The table below lists the distance to the site's neighbours, density of states near the Fermi level and change in volume per atom of 8 point defects in crystals that contain molybdenum, all calculated with PBE in VASP.

| crystal | crystal structure | defect | mean distance to neighbours (Å) | DOS within 0.4 eV of the Fermi level (states/eV per atom) | change in volume (%) |
|---|---|---|---|---|---|
| Mo | bcc | 3.12% Fe | 2.73 | 0.7 | -0.72 |
| MoO2 | P4_2/mnm | Ta-doped, cell of 24 atoms | 2.01 | 0.4 | 0.96 |
| NbW2Mo2 | I4mm | 25% Pb | 2.91 | 0.8 | 4.88 |
| TaWMo2 | P2/m | 25% Ti | 2.78 | 0.6 | -0.12 |
| NbMo2 | Fmmm | 25% Ta | 2.80 | 0.6 | 0.18 |
| NiMoP | P-62m | Sb-doped, cell of 27 atoms | 2.41 | 0.7 | 3.44 |
| TiMo3N2 | Imm2 | 16.7% In | 2.34 | 0.6 | 4.93 |
| Au3Pt3Mo2 | P4mm | 16.7% Zn | 2.85 | 1.5 | -1.03 |

- As a rough rule in this table, the density of states near the Fermi level is higher for crystals whose distance to the site's neighbours is larger, although not every pair follows it.
- One pair that goes against the trend is NbMo2 with 25% Ta and Sb-doped NiMoP. The distance to the site's neighbours is 2.80 Å for NbMo2 with 25% Ta and 2.41 Å for Sb-doped NiMoP, while the density of states near the Fermi level is 0.6 states/eV per atom and 0.7 states/eV per atom, so the density of states near the Fermi level of NbMo2 with 25% Ta is lower despite its larger distance to the site's neighbours.
- The density of states near the Fermi level is highest for Au3Pt3Mo2 with 16.7% Zn, at 1.5 states/eV per atom, and lowest for Ta-doped MoO2, at 0.4 states/eV per atom.